The formation energy, density and volume per atom tabulated here were calculated for 12 crystals of three elements. The calculations used PBEsol and were run in VASP 6.6.1. Mean atomic masses are included for reference. They are fixed by the composition and do not come from the calculations.

| crystal | formation energy (eV/atom) | density (g/cm³) | volume per atom (Å³) | mean atomic mass (u) |
|---|---|---|---|---|
| Hg2TeSe (P-4m2) | -0.16 | 7.9 | 31.74 | 151.94 |
| PdPtSe4 (P2/m) | -0.37 | 8.8 | 19.51 | 102.90 |
| ZrTiGe (P4/nmm) | -0.50 | 6.5 | 17.94 | 70.57 |
| SrMg2N2 (P4mm) | -0.72 | 3.4 | 16.21 | 32.85 |
| Zr3Cu4Si2 (P-62m) | -0.58 | 7.1 | 15.11 | 64.89 |
| GeSn3O8 (Cm) | -1.67 | 5.9 | 12.97 | 46.40 |
| PbAs2O6 (P-31m) | -1.38 | 6.5 | 12.78 | 50.34 |
| Mg3CdF8 (Pmmm) | -3.17 | 3.8 | 12.13 | 28.11 |
| Ga3PO7 (R3m) | -2.10 | 4.8 | 11.12 | 32.01 |
| Li3AlN2 (I4_1/amd) | -0.51 | 2.0 | 10.26 | 12.64 |
| MgHfB4 (Pmmm) | -0.57 | 7.1 | 9.60 | 41.01 |
| Li2NbO2 (P-3m1) | -1.82 | 5.2 | 8.84 | 27.76 |

Crystals with a higher formation energy tend, on the whole, to have a higher mean atomic mass as well. An exception is Li3AlN2 compared with GeSn3O8: although the formation energy of Li3AlN2 is higher (-0.51 eV/atom against -1.67 eV/atom), its mean atomic mass is lower (12.64 u against 46.40 u). At -0.16 eV/atom, the formation energy of Hg2TeSe exceeds that of every other entry, and at -3.17 eV/atom, the formation energy of Mg3CdF8 is below all the rest.